Calculated distance to the site's neighbours and change in volume per atom for point defects in crystals that contain copper

Here are calculated distance to the site's neighbours and change in volume per atom for 10 point defects in crystals that contain copper. The calculations were done with PBEsol in Quantum ESPRESSO.

```json
[
  {"crystal": "YCu", "crystal structure": "CsCl type", "defect": "6.25% La", "mean distance to neighbours (Å)": 3.0399, "change in volume (%)": 0.82},
  {"crystal": "Ti2ZnCuSi4", "crystal structure": "P-4m2", "defect": "25% Ta", "mean distance to neighbours (Å)": 2.7481, "change in volume (%)": 0.82},
  {"crystal": "Al7Cu", "crystal structure": "C2/m", "defect": "3.57% Si, −3.6% biaxial strain in the (001) plane", "mean distance to neighbours (Å)": 2.7430, "change in volume (%)": -0.39},
  {"crystal": "Ni2Cu3", "crystal structure": "R-3m", "defect": "25% Pt", "mean distance to neighbours (Å)": 2.6141, "change in volume (%)": 6.24},
  {"crystal": "TaCu3S4", "crystal structure": "P-43m", "defect": "Cd-doped, cell of 32 atoms", "mean distance to neighbours (Å)": 2.5737, "change in volume (%)": 2.75},
  {"crystal": "Al2Cu", "crystal structure": "antifluorite", "defect": "Fe-doped, cell of 24 atoms", "mean distance to neighbours (Å)": 2.4184, "change in volume (%)": -0.26},
  {"crystal": "GaCuO2", "crystal structure": "P6_3/mmc", "defect": "25% F", "mean distance to neighbours (Å)": 2.2641, "change in volume (%)": 7.80},
  {"crystal": "Ga2InCuO4", "crystal structure": "P-6m2", "defect": "F-doped, cell of 32 atoms", "mean distance to neighbours (Å)": 2.1005, "change in volume (%)": 3.01},
  {"crystal": "YCuO2", "crystal structure": "R-3m", "defect": "Mg-doped, cell of 28 atoms", "mean distance to neighbours (Å)": 1.9214, "change in volume (%)": 0.49},
  {"crystal": "Sr2Cu3Br2O4", "crystal structure": "I4/mmm", "defect": "12.5% N", "mean distance to neighbours (Å)": 1.8517, "change in volume (%)": 0.28}
]
```

Change in volume per atom ranges from -0.39 % for Al7Cu with 3.57% Si up to 7.80 % for GaCuO2 with 25% F. In this set, change in volume per atom and distance to the site's neighbours do not seem to be related in any clear way.